Table of lattice parameter c, density and volume per atom for crystals of the NiAs type that contain sulfur

Using GPAW 26.7.0 with PBE, I obtained lattice parameter c, density and volume per atom for 9 crystals of the NiAs type that contain sulfur. These are listed in the table.

```
crystal	c (Å)	density (g/cm³)	volume per atom (Å³)
BaS	7.832	4.2	33.67
GaS	6.511	4.5	18.61
TiS	6.470	4.5	14.87
CdS	6.465	5.7	20.99
MnS	5.929	4.5	16.10
ZnS	5.904	4.8	16.74
PdS	5.763	7.0	16.54
NiS	5.193	5.6	13.39
FeS	5.112	5.9	12.36
```

- I find the highest density for PdS (7.0 g/cm³) and the lowest for BaS (4.2 g/cm³).
- On the whole, a larger lattice parameter c goes with a lower density in this table.
- CdS and ZnS are an exception. CdS has the larger lattice parameter c (6.465 Å against 5.904 Å). Yet its density is higher, at 5.7 g/cm³ against 4.8 g/cm³.
- A pair with similar lattice parameter c but distinct density is GaS (6.511 Å, 4.5 g/cm³) and CdS (6.465 Å, 5.7 g/cm³).